Computed band gaps, crystals of 5 elements

Scope: 8 crystals of 5 elements. Quantities: band gaps. Method: PBE, run in PySCF. The mean atomic mass is given for reference. It comes from the formula, not from the calculations.

| crystal | structure | band gap (eV) | mean atomic mass (u) |
|---|---|---|---|
| Sn2Pb2TeSeS2 | Pmm2 | 0.000 | 115 |
| Hg2Sn2TeSeS2 | Pmm2 | 0.000 | 114 |
| TaCuAg2Te2S2 | Cmm2 | 1.444 | 97 |
| Al4In4Sb4As3P | R3m | 0.000 | 82 |
| Al4In4Sb4AsP3 | R3m | 0.000 | 76 |
| BaTiSnPbO6 | Aem2 | 2.654 | 61 |
| BaSrHfTiO6 | F-43m | 2.372 | 55 |
| BaSrHfTiO6 | P4_2/mmc | 2.285 | 55 |

Most crystals with a higher mean atomic mass show a smaller band gap. The tendency does not hold for TaCuAg2Te2S2 and Al4In4Sb4AsP3. Although TaCuAg2Te2S2 has the higher mean atomic mass, 97 u against 76 u, its band gap of 1.444 eV is larger than the 0.000 eV of Al4In4Sb4AsP3. For the 3 crystals that contain barium, the mean band gap is 2.437 eV, compared with 0.289 eV for the others.